The table below lists the outward shift of the neighbours, maximum shift of a host atom and density of states near the Fermi level of 12 point defects in crystals that contain phosphorus, calculated with PBE in VASP 6.6.1.

| crystal | crystal structure | defect | mean outward shift of neighbours (Å) | max. shift of a host atom (Å) | DOS within 0.4 eV of the Fermi level (states/eV per atom) |
|---|---|---|---|---|---|
| Mg2CdPI2Cl | P4/mmm | P-on-I antisite, cell of 28 atoms | -0.304 | 0.32 | 0.267 |
| Al3GaPN3 | P3m1 | N vacancy (next to 1 Al and 3 Ga), cell of 31 atoms | -0.170 | 0.45 | 0.117 |
| CaFe2AsP | I4mm | Fe vacancy, cell of 24 atoms | -0.125 | 0.20 | 0.643 |
| Ga2SbP | P3m1 | Ga-on-P antisite, cell of 36 atoms | -0.007 | 0.04 | 0.176 |
| TaNbWP3 | P3m1 | P-on-W antisite, cell of 24 atoms | -0.006 | 0.07 | 0.320 |
| ScRuP | P-62m | P vacancy (next to 3 Ru and 6 Sc), cell of 26 atoms | 0.001 | 0.19 | 0.504 |
| Al3PN2 | P3m1 | N vacancy (site 1 of 4), cell of 35 atoms | 0.018 | 0.18 | 0.148 |
| Sc2PBr3 | P4/mmm | Sc vacancy, cell of 23 atoms | 0.069 | 0.14 | 0.386 |
| InP3 | R-3m | In vacancy, cell of 31 atoms | 0.080 | 0.17 | 0.301 |
| LaRu2P2 | I4/mmm | P-on-Ru antisite, cell of 25 atoms | 0.103 | 0.62 | 0.491 |
| Rh2P | antifluorite | Rh-on-P antisite, cell of 24 atoms | 0.110 | 0.11 | 0.565 |
| CuSnPF | P4/mmm | P vacancy, cell of 31 atoms | 0.150 | 1.19 | 0.176 |

No clear relation between the maximum shift of a host atom and the density of states near the Fermi level is apparent in these data. The largest maximum shift of a host atom in the table is that of the P vacancy in CuSnPF, at 1.19 Å, whereas the Ga-on-P antisite in Ga2SbP, at 0.04 Å, has the smallest.